Using PBEsol as implemented in VASP, the minimum direct gap, density and mean nearest-neighbour distance of 12 crystals of three elements were calculated. The results are shown below. The mean atomic mass is taken from the formula of each crystal, not from the calculations.

| crystal | structure | minimum direct gap (eV) | mean atomic mass (u) | density (g/cm³) | mean nearest-neighbour distance (Å) |
|---|---|---|---|---|---|
| ScBiO3 | R3c | 3.15 | 60.39 | 7.4 | 2.11 |
| MgAl2C2 | P-3m1 | 2.93 | 20.46 | 3.0 | 2.10 |
| Y3AlN4 | P3m1 | 2.07 | 43.72 | 4.6 | 2.11 |
| K6ZnS4 | P6_3mc | 2.04 | 38.93 | 2.3 | 2.79 |
| Zn2SiO4 | Cmmm | 2.02 | 31.83 | 5.5 | 1.82 |
| TiSi3O8 | C2/m | 1.71 | 21.68 | 4.2 | 1.79 |
| Ta2Sn2O7 | Fd-3m | 1.58 | 64.66 | 7.9 | 2.07 |
| SICl | R-3 | 1.49 | 64.80 | 3.0 | 2.51 |
| Ca3AsP | Pmm2 | 1.38 | 45.23 | 2.4 | 2.88 |
| CaMoS4 | I4_1/a | 0.46 | 44.04 | 3.2 | 2.31 |
| Ca4GeBr4 | P-43m | 0.37 | 61.40 | 3.0 | 2.91 |
| Ag2CO3 | C2/m | 0.29 | 45.96 | 6.0 | 1.68 |

The mean nearest-neighbour distance is largest for Ca4GeBr4 and smallest for Ag2CO3, with values of 2.91 Å and 1.68 Å. Taken as a whole, the table shows a tendency for the density to be lower in crystals whose mean nearest-neighbour distance is larger. ScBiO3 goes against this trend. Its mean nearest-neighbour distance is larger than that of TiSi3O8, 2.11 Å against 1.79 Å. Yet its density is higher, 7.4 g/cm³ against 4.2 g/cm³. Y3AlN4 and Ta2Sn2O7 have nearly the same mean nearest-neighbour distance, 2.11 Å and 2.07 Å, but clearly different densities, 4.6 g/cm³ and 7.9 g/cm³.